In the table, 14 crystals of space group I4/mmm are given with their mean nearest-neighbour distance, density of states near the Fermi level and Fermi velocity, which were obtained from PBE calculations in VASP 6.6.1. Mean atomic masses are taken from the formulas and are not results of the calculations.

| crystal | mean nearest-neighbour distance (Å) | DOS within 0.2 eV of the Fermi level (states/eV per atom) | mean Fermi velocity (×10⁵ m/s) | mean atomic mass (u) |
|---|---|---|---|---|
| Ni3Cu | 2.50 | 1.2 | 2.113 | 60 |
| HfAu2 | 2.92 | 0.5 | 3.069 | 191 |
| FeCo2 | 2.46 | 0.8 | 3.749 | 58 |
| Zr2Cu | 2.87 | 0.6 | 3.964 | 82 |
| In2Co | 2.73 | 0.8 | 4.384 | 96 |
| Hf2Au | 2.98 | 0.4 | 4.837 | 185 |
| ZnN2 | 1.38 | 0.5 | 5.737 | 31 |
| NbSi2 | 2.69 | 0.3 | 6.764 | 50 |
| Al3Ni | 2.71 | 0.5 | 6.886 | 35 |
| AlAg3 | 2.86 | 0.3 | 10.535 | 88 |
| CdHg2 | 3.21 | 0.3 | 10.747 | 171 |
| Ag2Hg | 2.95 | 0.3 | 11.868 | 139 |
| Al2Ga | 2.86 | 0.4 | 13.153 | 41 |
| Zn3In | 2.95 | 0.3 | 15.071 | 78 |

Crystals with a larger mean nearest-neighbour distance tend to have a higher mean atomic mass as well. Al3Ni and FeCo2 go against this. Although the mean nearest-neighbour distance of Al3Ni (2.71 Å) is larger than that of FeCo2 (2.46 Å), a lower mean atomic mass is obtained for Al3Ni: 35 u against 58 u. A nearly equal mean nearest-neighbour distance (2.98 Å and 2.95 Å) does not imply a similar mean atomic mass, as is seen for Hf2Au and Zn3In, with 185 u and 78 u.